### Data set: effective electron mass, band gap and effective hole mass of crystals that contain aluminium

Here we report the effective electron mass, band gap and effective hole mass for 7 crystals that contain aluminium, all calculated with optB88-vdW using SIESTA. All structures use geometries that PBEsol relaxed beforehand.

| crystal | electron mass (mₑ) | band gap (eV) | hole mass (mₑ) |
|---|---|---|---|
| InAlSb2 (Cm) | 0.041 | 0.5 | 0.1 |
| Al6InSb5As2 (Imm2) | 0.113 | 0.9 | 0.2 |
| AlGa2In2P5 (Imm2) | 0.146 | 1.3 | 0.2 |
| Sc2Al2InN5 (I4/mmm) | 0.295 | 0.8 | 0.3 |
| Y2ScAl2GaN6 (C2) | 0.380 | 1.1 | 0.4 |
| Al2GaN3 (P3m1) | 0.291 | 3.1 | 0.7 |
| AlGaIn2O6 (P-6m2) | 0.236 | 1.8 | 1.8 |

InAlSb2 shows the smallest effective electron mass (0.041 mₑ), while Y2ScAl2GaN6 shows the largest (0.380 mₑ). The effective electron mass and the effective hole mass tend to rise together: a larger effective electron mass usually comes with a larger effective hole mass. Sc2Al2InN5 breaks the pattern relative to AlGaIn2O6. Its effective electron mass is larger (0.295 mₑ against 0.236 mₑ), while its effective hole mass is smaller (0.3 mₑ against 1.8 mₑ).